**The change in volume per atom, maximum gap near the Fermi level and distance to the site's neighbours of chlorine-doped crystals**

Using VASP 6.6.1 with rev-vdW-DF2, the change in volume per atom, maximum gap near the Fermi level and distance to the site's neighbours were calculated for each of 10 chlorine-doped crystals, and the table records the results.

```
crystal      crystal structure                                                                defect  change in volume (%)  max. gap near the Fermi level (eV)  mean distance to neighbours (Å)
PbSb2Te4                  R-3m                                            Cl-doped, cell of 28 atoms                -0.049                                0.25                             2.95
GeSb2Te2Se2                R3m                                            Cl-doped, cell of 28 atoms                 0.505                                0.31                             3.08
WMoTe2Se2                P-6m2                                            Cl-doped, cell of 24 atoms                 0.157                                0.33                             2.55
BiSbTeSe2                   Cm                                            Cl-doped, cell of 30 atoms                 1.069                                0.35                             2.96
HgSe                    P3_221                                            Cl-doped, cell of 24 atoms                -0.108                                0.38                             2.71
Ga2TeSe                    R3m  Cl-doped, −1.2% biaxial strain in the (0001) plane, cell of 28 atoms                -0.236                                0.45                             2.62
GeSnS2                  Pmn2_1                                            Cl-doped, cell of 32 atoms                -0.603                                0.52                             2.90
WMoTe4                   P-3m1                                            Cl-doped, cell of 36 atoms                -0.929                                0.54                             2.50
WMoSe4                    Pmma                                            Cl-doped, cell of 24 atoms                -0.968                                0.66                             2.52
W3MoSe4S4                 Pmm2                                            Cl-doped, cell of 24 atoms                -1.639                                0.73                             2.48
```

Reading down the column, we found the largest maximum gap near the Fermi level for Cl-doped W3MoSe4S4 (0.73 eV) and the smallest maximum gap near the Fermi level for Cl-doped PbSb2Te4 (0.25 eV). When the crystals were compared by maximum gap near the Fermi level and by change in volume per atom, a larger maximum gap near the Fermi level was mostly matched by a smaller change in volume per atom. Comparing Cl-doped BiSbTeSe2 with Cl-doped PbSb2Te4 gave a counterexample. The maximum gap near the Fermi level of Cl-doped BiSbTeSe2, 0.35 eV, was larger than that of Cl-doped PbSb2Te4, 0.25 eV, whereas its change in volume per atom, 1.069 %, was larger than the -0.049 % found for Cl-doped PbSb2Te4.